Unnamed-code calculations with HISS gave the minimum direct gaps of the 14 crystals of four elements tabulated below. Structures had been relaxed with HSE06 before these calculations. Mean atomic mass is derived from composition and is not a calculated result.

```
crystal     structure  minimum direct gap (eV)  mean atomic mass (u)
Ga2In2Te5S         Cm                      1.0                103.91
ZnInAsSe          R3m                      1.3                 83.52
Mg2CdHgTe4       P3m1                      1.6                109.00
RbGaSbH          P3m1                      1.7                 69.49
Ba2ZnAsN       P2_1/m                      1.7                 85.79
AlAgHg2S4       I-42m                      2.0                 83.03
BeAg2SnS4         I-4                      2.7                 58.96
La2SeNF          C2/m                      3.6                 77.96
Y2ZnNiO6          R-3                      3.7                 39.79
Mg2CdSeS2      Cmc2_1                      3.9                 50.69
K2Ge2Pb2O7        P-3                      4.9                 57.68
Ba2Al3InO8         P3                      5.5                 42.74
Ba2Al3GaO8         P3                      6.4                 39.52
La2MgHfO6         R-3                      7.2                 57.66
```

The minimum direct gap ranges from 1.0 eV for Ga2In2Te5S to 7.2 eV for La2MgHfO6. The mean atomic mass mostly falls as the minimum direct gap rises, being lower in crystals whose minimum direct gap is larger. The tendency fails for La2MgHfO6 compared with Y2ZnNiO6: minimum direct gap 7.2 eV against 3.7 eV, yet mean atomic mass 57.66 u against 39.79 u, so its mean atomic mass is higher despite its larger minimum direct gap. The 5 crystals that contain oxygen have a mean minimum direct gap of 5.5 eV, the others one of 2.2 eV.